We calculate the band gaps of 11 crystals that contain lead with LDA in SIESTA 5.4.2 and collect the values in the table below. A relaxation with PBE provides the crystal structures used here. We obtain the mean atomic mass from the formula, not from the calculations.

```
crystal             band gap (eV)  mean atomic mass (u)
VPbS3 (P6_3/mmc)             0.00                  70.9
ZrRuSnPbO6 (R3m)             0.00                  61.4
SrNb2PbO6 (P4/mmm)           0.00                  57.7
Na2Au2GePb (Cm)              0.00                 120.0
HgSnPb4Te6 (P-3m1)           0.20                 159.5
HgSnPb4Se6 (P-3m1)           0.32                 135.2
Sr2HfPbO6 (P4/mmm)           0.35                  65.7
HgSnPb4S6 (P-3m1)            0.37                 111.7
Pb2SeS (R-3m)                0.42                 131.4
HfAl2PbO6 (P-3m1)            1.02                  53.6
Ba2PbO4 (I4/mmm)             1.10                  78.0
```

The series HgSnPb4S6 0.37 eV, HgSnPb4Se6 0.32 eV, HgSnPb4Te6 0.20 eV replaces one element by the next heavier member of its group, and the band gap decreases each time. Across these crystals, the mean atomic mass does not follow the band gap in any clear way.